Calculations with PBEsol in VASP 6.6.1 gave the bulk modulus, minimum direct gap and transverse speed of sound of 7 crystals of space group P4/mbm, which are listed in the table.

| crystal | bulk modulus (GPa) | minimum direct gap (eV) | transverse speed of sound (km/s) |
|---|---|---|---|
| SrZrO3 | 155.0 | 3.382 | 4.17 |
| SrTiO3 | 185.2 | 1.909 | 4.77 |
| LiTaO3 | 159.6 | 2.666 | 3.93 |
| LiNbO3 | 152.8 | 2.085 | 4.77 |
| NaTaO3 | 144.6 | 2.636 | 4.05 |
| Cs2IF | 12.7 | 3.163 | 1.19 |
| CsPbI3 | 17.2 | 1.324 | 1.12 |

Across the table, the minimum direct gap ranged from 1.324 eV for CsPbI3 to 3.382 eV for SrZrO3. The minimum direct gap and the bulk modulus showed no evident connection across these crystals.